Computed Fermi velocity and maximum atomic spin moment of selected crystals of three elements

We report calculated Fermi velocity and maximum atomic spin moment for 16 crystals of three elements. Calculations used r2SCAN in VASP. The calculations used structures relaxed at the PBE level. The mean atomic mass column is obtained from composition alone, not from the calculations.

| crystal | structure | mean Fermi velocity (×10⁵ m/s) | mean atomic mass (u) | max. spin moment of an atom (μB) |
|---|---|---|---|---|
| Mn2PbSb | P-6m2 | 6.843 | 109.71 | 3.731 |
| AlFeCo2 | P4/mmm | 6.102 | 50.17 | 2.938 |
| Mn2HgPb | P4/mmm | 6.044 | 129.42 | 4.172 |
| CoNiB2 | P4/mmm | 5.697 | 34.81 | 0.723 |
| InFeCo2 | Heusler | 3.755 | 72.13 | 3.037 |
| AlFeNi2 | P4/mmm | 3.648 | 50.05 | 3.101 |
| TiCrN2 | P3m1 | 3.568 | 31.97 | 2.686 |
| FePbO2 | P4/mmm | 3.329 | 73.76 | 3.403 |
| FePt2Ir | Heusler | 3.321 | 159.56 | 3.341 |
| Fe2CoPt | P2/m | 3.299 | 91.43 | 3.016 |
| Fe2CoNi | P4/mmm | 3.102 | 57.33 | 3.062 |
| FeNiN | P4/mmm | 3.091 | 42.85 | 2.838 |
| MnAuIr2 | Pmm2 | 3.072 | 159.09 | 3.894 |
| AlFe2W | Heusler | 1.943 | 80.63 | 0.694 |
| Ba2NdIn | Heusler | 1.181 | 133.43 | 3.383 |
| Ca2NdIn | Heusler | 0.500 | 84.80 | 3.455 |

The maximum atomic spin moment ranges from 0.694 μB for AlFe2W to 4.172 μB for Mn2HgPb. The data show a general trend of maximum atomic spin moment rising with mean atomic mass. AlFe2W deviates from this trend: its mean atomic mass (80.63 u) exceeds that of AlFeNi2 (50.05 u), yet its maximum atomic spin moment (0.694 μB) is smaller than that of AlFeNi2 (3.101 μB). The maximum atomic spin moment averages 3.932 μB over the 3 entries that contain manganese and 2.744 μB over all other entries.